Formation energy, band gap and effective electron mass of crystals of space group R3m

This brief covers 8 crystals of space group R3m. For each, it gives formation energy, band gap and effective electron mass. The values come from PBE calculations run in CP2K.

\begin{tabular}{lrrr}
\hline
crystal & formation energy (eV/atom) & band gap (eV) & electron mass (mₑ) \\
\hline
AlFeAs2O6 & -1.5262 & 1.03 & 3.31 \\
KNbO3 & -2.5109 & 2.47 & 0.99 \\
HfSi4C5 & -0.1481 & 1.09 & 0.91 \\
HfSi2GeO8 & -2.5147 & 3.78 & 0.61 \\
ZrC & -0.3680 & 0.57 & 0.42 \\
SiSnC3 & 0.8529 & 0.31 & 0.18 \\
MgHgS2 & -0.7593 & 0.64 & 0.10 \\
Al5BiSb4 & -0.1117 & 0.77 & 0.05 \\
\hline
\end{tabular}

Sorting by formation energy roughly reverses the order by band gap. The crystals with a higher formation energy mostly show a smaller band gap. HfSi4C5 goes against this trend. Its formation energy is higher than that of MgHgS2, -0.1481 eV/atom against -0.7593 eV/atom. Yet its band gap is larger, 1.09 eV against 0.64 eV.